Calculated density and elastic constant C12 of crystals that contain strontium

Using SIESTA 5.4.2 at the optB88-vdW level, the density and elastic constant C12 were obtained for 7 crystals that contain strontium. They are listed below.

```
crystal                    density (g/cm³)  C12 (GPa)
SrTaO3 (cubic perovskite)              7.9      88.81
SrPbF4 (R-3m)                          6.1      59.66
K2SrSb2O7 (I4/mmm)                     4.8      39.75
Sr2NF (R-3m)                           4.6      35.21
SrGe2 (I4/mmm)                         4.4      20.16
SrC2 (I4/mmm)                          3.2      29.80
SrSi2 (I4/mmm)                         2.8      19.70
```

Crystals with a higher elastic constant C12 mostly have a higher density as well. The tendency does not hold for SrC2 and SrGe2. Although SrC2 has the higher elastic constant C12 of the two (29.80 GPa, 20.16 GPa), its density of 3.2 g/cm³ is lower than the 4.4 g/cm³ of SrGe2.

The extremes of elastic constant C12 are SrTaO3 with 88.81 GPa and SrSi2 with 19.70 GPa. The series SrC2 29.80 GPa, SrSi2 19.70 GPa, SrGe2 20.16 GPa varies one element down a group, yet the elastic constant C12 shows no steady trend.